# Product of resistivity and mean free path, density, volume per atom and basal-plane phonon-limited resistivity at 300 K of crystals that contain nitrogen

Calculations with r2SCAN, run in the unnamed plane-wave code, gave the product of resistivity and mean free path, density, volume per atom and basal-plane phonon-limited resistivity at 300 K of 9 crystals that contain nitrogen, which are listed in the table.

| crystal | structure | resistivity × mean free path (×10⁻¹⁶ Ω m²) | density (g/cm³) | volume per atom (Å³) | basal-plane phonon-limited resistivity at 300 K (μΩ cm) |
|---|---|---|---|---|---|
| TiN | NiAs type | 11.15 | 5.23 | 9.82 | 28.6 |
| Sc2HfN3 | P-3m1 | 14.97 | 7.51 | 11.43 | 12.1 |
| Sc2TiN3 | P-3m1 | 15.69 | 4.68 | 10.63 | 19.8 |
| TiVN | P4/nmm | 11.06 | 5.69 | 10.98 | 14.3 |
| Sc2ZrN3 | P-3m1 | 16.82 | 5.33 | 11.59 | 15.3 |
| Zr3CN2 | P-3m1 | 8.93 | 6.99 | 12.41 | 15.5 |
| Hf3CN2 | P-3m1 | 8.79 | 13.37 | 11.91 | 13.9 |
| TiN | P6_3/mmc | 8.61 | 4.62 | 11.13 | 24.5 |
| Ti3CN2 | P-3m1 | 7.79 | 5.24 | 9.69 | 17.8 |

The basal-plane phonon-limited resistivity at 300 K did not follow the product of resistivity and mean free path in any clear way across these crystals.